In VASP, we ran PBEsol+SOC calculations on 8 crystals that contain silicon. The table holds the resulting maximum atomic spin moment and maximum atomic orbital moment. Before these calculations, the structures had been relaxed with another method, r2SCAN. The column with the mean atomic mass was not calculated in the simulations but taken from the formula of each crystal.

| crystal | structure | max. spin moment of an atom (μB) | max. orbital moment of an atom (μB) | mean atomic mass (u) |
|---|---|---|---|---|
| Ti2CrSiC4 | P3m1 | 1.9 | 0.020 | 27.98 |
| TiCrSiC3 | P3m1 | 1.7 | 0.014 | 27.33 |
| Cr5AlSi4 | P4/mmm | 2.0 | 0.009 | 39.93 |
| Ni2Ru2SiGe | P4mm | 0.6 | 0.047 | 70.04 |
| VPtSi | Pnma | 0.8 | 0.023 | 91.37 |
| Cu6SiO8 | F-43m | 0.5 | 0.068 | 35.82 |
| TiWSi2O8 | Imm2 | 0.2 | 0.006 | 34.66 |
| VCo2SiGe | Cmcm | 0.8 | 0.004 | 53.90 |

With 0.068 μB, the maximum atomic orbital moment of Cu6SiO8 is the largest in this table. The maximum atomic orbital moment of VCo2SiGe, 0.004 μB, is the smallest. No clear connection between the maximum atomic spin moment and the maximum atomic orbital moment can be seen in this table.